Density of states near the Fermi level and Fermi velocity of crystals of two elements

The table below lists the density of states near the Fermi level and Fermi velocity of 15 crystals of two elements, calculated with PBE in FLEUR. The structures used here come from an earlier relaxation with PBEsol, a different method. The formula alone determines the mean atomic mass, so that column is not a result of the calculations.

| crystal | structure | mean atomic mass (u) | DOS within 0.2 eV of the Fermi level (states/eV per atom) | mean Fermi velocity (×10⁵ m/s) |
|---|---|---|---|---|
| AlSb | I-4m2 | 74.37 | 0.4 | 11.651 |
| GaAu3 | Cu3Au type | 165.16 | 0.4 | 9.148 |
| YAl3 | Cu3Au type | 42.46 | 0.3 | 7.780 |
| TaGe3 | I4/mmm | 99.71 | 0.7 | 5.554 |
| VW | Cmmm | 117.39 | 0.9 | 5.050 |
| ZnSe | rock salt | 72.18 | 0.3 | 4.844 |
| LuS | NiAs type | 103.52 | 0.6 | 4.680 |
| HfNb | CsCl type | 135.70 | 1.9 | 4.337 |
| CoPd | P-3m1 | 82.68 | 0.8 | 3.912 |
| Hf2Co | antifluorite | 138.64 | 0.8 | 3.507 |
| NbW3 | Cu3Au type | 161.11 | 1.4 | 3.499 |
| FeNi | R-3m | 57.27 | 0.9 | 3.498 |
| CoRh | WC type | 80.92 | 1.2 | 3.458 |
| PtIr | WC type | 193.65 | 1.7 | 3.380 |
| Ti2N | R-3m | 36.58 | 0.8 | 3.066 |

Crystals with a higher density of states near the Fermi level mostly have a lower Fermi velocity. Ti2N and HfNb break the rule: HfNb has a higher density of states near the Fermi level (1.9 states/eV per atom against 0.8 states/eV per atom) and still a higher Fermi velocity (4.337 ×10⁵ m/s against 3.066 ×10⁵ m/s). The highest Fermi velocity in the table belongs to AlSb (11.651 ×10⁵ m/s), the lowest to Ti2N (3.066 ×10⁵ m/s).